For 6 crystals of space group P1 that contain tellurium, the table gives the band gaps that PBE calculations in GPAW 26.7.0 with local orbitals yield. Unlike the other columns, the mean atomic mass comes from the formula alone, not from the calculations.

```
crystal       band gap (eV)  mean atomic mass (u)
ScAgTeS                 1.2                  78.1
GaAuGeTe3Se             0.2                 114.4
GaAuGeTeSe3             0.4                 100.5
Mg2Zn2TeSeS2            1.4                  56.3
HgCdTe2                 0.4                 142.1
TlAgTeS                 0.0                 118.0
```

The smallest band gap belongs to TlAgTeS (0.0 eV), the largest band gap to Mg2Zn2TeSeS2 (1.4 eV). The mean atomic mass and the band gap tend to move in opposite directions: a higher mean atomic mass usually comes with a smaller band gap. HgCdTe2 runs against this tendency: its mean atomic mass is higher than that of GaAuGeTe3Se (142.1 u against 114.4 u), yet its band gap is larger (0.4 eV against 0.2 eV).